# Poisson's ratio and elastic constant C12 for a set of crystals that contain nickel

For 9 crystals that contain nickel, the Poisson's ratio and elastic constant C12 were calculated with PET-MAD-S 1.6 using UPET, and the results are collected in the following table.

| crystal | structure | Poisson's ratio | C12 (GPa) |
|---|---|---|---|
| NiSi | P2_13 | 0.448 | 157.2 |
| ZrNi | CsCl type | 0.429 | 103.6 |
| NiO | rock salt | 0.399 | 195.6 |
| ZnNi | CsCl type | 0.383 | 150.9 |
| Ni2SO | P4/mmm | 0.355 | 141.2 |
| MgNi | CsCl type | 0.340 | 82.1 |
| NiSi2 | fluorite | 0.281 | 119.2 |
| YNi2Si2 | I4/mmm | 0.269 | 57.8 |
| NiP2 | Pa-3 | 0.264 | 72.0 |

A tendency can be seen for the elastic constant C12 to be higher in crystals whose Poisson's ratio is higher. For ZrNi and ZnNi the tendency does not hold. With 0.429, the Poisson's ratio of ZrNi is higher than the 0.383 of ZnNi, yet its elastic constant C12, 103.6 GPa, is lower than 150.9 GPa. At one end of the range lies NiSi, with a Poisson's ratio of 0.448. At the other lies NiP2, with 0.264.